### Computed electron affinity and ionisation energy of films that contain oxygen

In this experiment 7 films that contain oxygen were calculated with vdW-DF-cx in SIESTA 5.4.2, and their electron affinity and ionisation energy are set out below. The structures used here come from an earlier relaxation carried out with PBEsol.

| crystal | crystal structure | film | electron affinity (eV) | ionisation energy (eV) |
|---|---|---|---|---|
| SrMg2CO(11-20) | P3m1 | 3.7 Å | 2.119 | 2.169 |
| Na2GaCoO4(010) | C2/m | 7.3 Å | 3.147 | 3.165 |
| La2Si3N4O3(100) | P-42_1m | 7.8 Å | 2.033 | 3.769 |
| In2Ag3BiO6(010) | C2/m | 10.2 Å | 3.486 | 5.086 |
| MgZn3O4(010) | Cm | 4.9 Å | 3.716 | 5.803 |
| Al4GeO8(001) | C2/m | 22.7 Å | 4.731 | 6.715 |
| TaPO5(100) | P4/nmm | 12.9 Å | 5.074 | 7.726 |

On the whole, the ionisation energy is higher where the electron affinity is larger. An exception is SrMg2CO(11-20): its electron affinity is larger than that of La2Si3N4O3(100) (2.119 eV against 2.033 eV), yet its ionisation energy is lower (2.169 eV against 3.769 eV). TaPO5(100) shows the largest electron affinity in the table (5.074 eV), La2Si3N4O3(100) the smallest (2.033 eV).